### Calculated maximum shift of a host atom and defect formation energy of point defects in crystals that contain oxygen

We calculated the maximum shift of a host atom and defect formation energy of 10 point defects in crystals that contain oxygen. The method was MACE-MPA-0, and the program was MACE. The results are in the table.

```
crystal	crystal structure	defect	max. shift of a host atom (Å)	defect formation energy (eV)
MgO	P4_2/mnm	Mg interstitial, cell of 33 atoms	0.47	2.083
Hf3TiO8	I-42m	Ti interstitial, cell of 25 atoms	0.35	1.894
Zn3CdO4	P3m1	O vacancy (site 1 of 4), cell of 31 atoms	0.48	3.918
CaSeO4	P6_222	Ca vacancy, cell of 35 atoms	0.46	10.385
InAuO2	R-3m	In-on-Au antisite, cell of 28 atoms	0.13	-1.184
NaLiAg2O2	C2/c	Na-on-Li antisite, cell of 24 atoms	0.57	0.538
HfTiO4	Pmn2_1	Hf-on-Ti antisite, cell of 24 atoms	0.18	-1.076
Ga2O3	R-3c	H interstitial, cell of 41 atoms	0.19	0.378
InGaZnO4	R3m	In-on-Zn antisite, cell of 28 atoms	0.12	0.270
AlInO3	P6_3/mmc	Al-on-In antisite, cell of 30 atoms	0.19	-3.061
```

- The defect formation energy ranged from −3.061 eV for the Al-on-In antisite in AlInO3 to 10.385 eV for the Ca vacancy in CaSeO4.
- A higher defect formation energy generally went with a larger maximum shift of a host atom. This was a tendency, not a strict rule.
- The tendency failed for the Ca vacancy in CaSeO4 and the Na-on-Li antisite in NaLiAg2O2. The Ca vacancy in CaSeO4 had a higher defect formation energy (10.385 eV against 0.538 eV). But its maximum shift of a host atom of 0.46 Å was smaller than the 0.57 Å of the Na-on-Li antisite in NaLiAg2O2.
- Among the crystals that contain indium, 3 in all, the defect formation energy averaged −1.325 eV. The remaining crystals averaged 2.589 eV.

The defects carried no charge. Their energies assumed atoms were exchanged with the pure elements.